Band gap, electron affinity and ionisation energy for a set of films with (100) faces

All values in the table are calculated. They cover the band gap, electron affinity and ionisation energy of 8 films with (100) faces and come from HSE06@PBE runs in GPAW 26.7.0. The geometries used here come from an earlier relaxation with PBE.

| crystal | crystal structure | film | band gap (eV) | electron affinity (eV) | ionisation energy (eV) |
|---|---|---|---|---|---|
| HfO2(100) | P4_2/nmc | 12.6 Å | 5.231 | 1.474 | 6.71 |
| Si2Ge(100) | C2/m | 5.9 Å, H-capped | 2.167 | 3.068 | 5.24 |
| Al2GaAs2P(100) | I-4m2 | 4.0 Å | 2.540 | 3.398 | 5.94 |
| SiGe(100) | Pmma | 15.8 Å, H-capped | 1.366 | 3.426 | 4.79 |
| SiGeO4(100) | C2 | 4.2 Å | 6.055 | 3.499 | 9.55 |
| Pb5SeS4(100) | C2/m | 18.5 Å | 1.227 | 3.768 | 5.00 |
| CdSO4(100) | Pmn2_1 | 13.2 Å | 4.588 | 4.395 | 8.98 |
| Al2GaAs3(100) | I-4m2 | 6.1 Å | 0.959 | 4.688 | 5.65 |

Crystals with a larger band gap tend to have a higher ionisation energy as well. Not every pair fits. SiGe(100) has a band gap of 1.366 eV and Al2GaAs3(100) one of 0.959 eV, yet the ionisation energy of SiGe(100) (4.79 eV) is lower than that of Al2GaAs3(100) (5.65 eV). SiGeO4(100) has the largest band gap in the table (6.055 eV), and Al2GaAs3(100) the smallest band gap (0.959 eV).